### Calculated minimum direct gaps of crystals that contain barium

For 12 crystals that contain barium, the minimum direct gaps were calculated with PBEsol using SIESTA, and the results are gathered in the following table. The geometries were not relaxed anew here, but taken from an earlier relaxation with HSE06. The mean atomic mass requires no calculation, since it is fixed by the chemical formula alone.

| crystal | mean atomic mass (u) | minimum direct gap (eV) |
|---|---|---|
| BaSrScBiO6 (R3) | 57.5 | 2.034 |
| Ba2TaAlO6 (Fm-3m) | 57.9 | 3.561 |
| Ba2TaBiO6 (R-3) | 76.1 | 2.542 |
| BaCaSnO4 (Cmc2_1) | 51.4 | 2.749 |
| BaSrSnO4 (Cmc2_1) | 58.2 | 2.726 |
| Ba2TaAsO6 (Fm-3m) | 62.7 | 2.291 |
| BaSrScNbO6 (R3) | 45.9 | 2.844 |
| Ba2ScTaO6 (Fm-3m) | 59.7 | 2.998 |
| Ba3PbO4 (Amm2) | 85.4 | 2.448 |
| Ba3CdO4 (Amm2) | 73.5 | 0.164 |
| Ba2LaTaO6 (C2/m) | 69.1 | 3.653 |
| BaNiO2 (Cmcm) | 57.0 | 0.383 |

In this table, the minimum direct gap and the mean atomic mass do not appear to be related in any clear way.